### Survey of band gaps across crystals of space group Fm-3m

For 10 crystals of space group Fm-3m, the band gaps were calculated with LDA using FLEUR, and the results are collected in the table below. Note on method: the structures were relaxed with HSE06 ahead of, and independently of, the calculations reported here. Of the quantities tabulated, only the mean atomic mass is obtained from the formula rather than calculated.

| crystal | mean atomic mass (u) | band gap (eV) |
|---|---|---|
| Sr2TiSnO6 | 44 | 3.12 |
| Sr2TaAlO6 | 48 | 3.62 |
| Ba2ZrSnO6 | 58 | 4.11 |
| Ba2AlRuO6 | 50 | 0.00 |
| Li3Sb | 36 | 0.74 |
| Na3Sb | 48 | 0.32 |
| Cs2AgBiBr6 | 106 | 1.17 |
| Ca6SiSnO2 | 42 | 0.00 |
| Ba2TaAsO6 | 63 | 2.29 |
| Ba2TlRuO6 | 68 | 0.00 |

No clear relationship between the mean atomic mass and the band gap emerges from this table.